## Computed density and lattice parameter a for crystals with the half-Heusler structure

For 8 crystals with the half-Heusler structure, the density and lattice parameter a come from calculations with MACE-MPA-0 in MACE. The table collects them. Unlike the other columns, the mean atomic mass was not calculated. It is taken from the formula.

```
crystal	density (g/cm³)	a (Å)	mean atomic mass (u)
GdNiSb	8.5	6.414	112.57
TiCuPt	10.4	5.807	102.16
NiPbC	9.8	5.739	92.63
YNiSb	6.9	6.379	89.79
MnCoSb	7.8	5.865	78.54
TiFeP	5.4	5.484	44.90
LiZnP	3.6	5.755	34.43
LiZnN	4.9	4.906	28.78
```

As a tendency, the mean atomic mass is higher in crystals whose lattice parameter a is larger. YNiSb and TiCuPt break the tendency. With 6.379 Å, YNiSb has a larger lattice parameter a than TiCuPt, which has 5.807 Å. Yet the mean atomic mass of YNiSb, 89.79 u, is lower than that of TiCuPt, 102.16 u. Of all crystals in the table, GdNiSb has the largest lattice parameter a and LiZnN the smallest. Of the crystals in the table, 3 contain antimony. They average 6.219 Å in lattice parameter a. The remaining crystals average 5.538 Å.